### Calculated width of the top valence band and c/a ratio of crystals of two elements

This table holds the width of the top valence band and c/a ratio that I calculated for 13 crystals of two elements. The calculations were done with r2SCAN+rVV10 in the unnamed plane-wave code.

| crystal | structure | top valence band width (eV) | c/a |
|---|---|---|---|
| MoS2 | 3R-MoS2 type | 1.81 | 5.85 |
| MoSe2 | 2H-MoS2 type | 1.38 | 3.96 |
| WS2 | 2H-MoS2 type | 1.91 | 3.94 |
| CrI3 | BiI3 type | 0.62 | 2.89 |
| BN | P6_3/mmc | 3.33 | 2.61 |
| TiS2 | CdI2 type | 2.64 | 1.68 |
| SnS2 | CdI2 type | 1.31 | 1.63 |
| SnSe2 | CdI2 type | 1.56 | 1.63 |
| ZrS2 | CdI2 type | 1.97 | 1.59 |
| CuI | P4/nmm | 1.14 | 1.57 |
| PbI2 | CdI2 type | 0.92 | 1.55 |
| PtS2 | CdI2 type | 2.50 | 1.44 |
| Li2O | P-3m1 | 1.08 | 1.25 |

Within this set, the width of the top valence band does not follow the c/a ratio in any recognizable manner. Of all the crystals, MoS2 has the largest c/a ratio, at 5.85, and Li2O has the smallest, at 1.25.